Calculated density of states near the Fermi level and distance to the site's neighbours of point defects in crystals that contain zirconium

Listed in this table are 15 point defects in crystals that contain zirconium, together with their density of states near the Fermi level and distance to the site's neighbours. All values were calculated with r2SCAN using GPAW 26.7.0.

\begin{tabular}{lrrrr}
\hline
crystal & crystal structure & defect & DOS within 0.4 eV of the Fermi level (states/eV per atom) & mean distance to neighbours (Å) \\
\hline
ZrHf6N7 & C2/m & 14.3\% Cl & 0.3 & 2.6332 \\
Zr2N & rutile & 25\% O & 0.4 & 2.2903 \\
ZrN & rock salt & 25\% P & 0.4 & 2.3947 \\
Zr2Hf3N5 & Immm & 20\% C & 0.3 & 2.2803 \\
Zr2CN & P4/mmm & 16.7\% Hf & 0.2 & 2.3183 \\
Zr2HfN3 & I4/mmm & 16.7\% C & 0.3 & 2.2898 \\
Zr3HfCN3 & P3m1 & 16.7\% O & 0.2 & 2.4715 \\
ZrNbCN & R3m & 25\% S & 0.2 & 2.5094 \\
Zr2CS & P6\_3/mmc & P-doped, cell of 32 atoms & 0.3 & 2.4904 \\
ZrHfTiN3 & P3m1 & 16.7\% F & 0.4 & 2.5324 \\
Zr2TaC & P6\_3/mmc & 25\% O & 0.8 & 2.3045 \\
ZrTiSi2 & Pmn2\_1 & 25\% Ta & 0.4 & 2.6636 \\
ZrHfC2 & P4/mmm & 25\% O & 0.2 & 2.3549 \\
Zr2HfTiSi4 & Pm & 25\% Nb & 0.3 & 2.7140 \\
ZrMoN2 & P-6m2 & 25\% Hf & 0.5 & 2.3001 \\
\hline
\end{tabular}

The density of states near the Fermi level and the distance to the site's neighbours do not appear to be related in any systematic way here. The distance to the site's neighbours ranges from 2.2803 Å for Zr2Hf3N5 with 20% C to 2.7140 Å for Zr2HfTiSi4 with 25% Nb.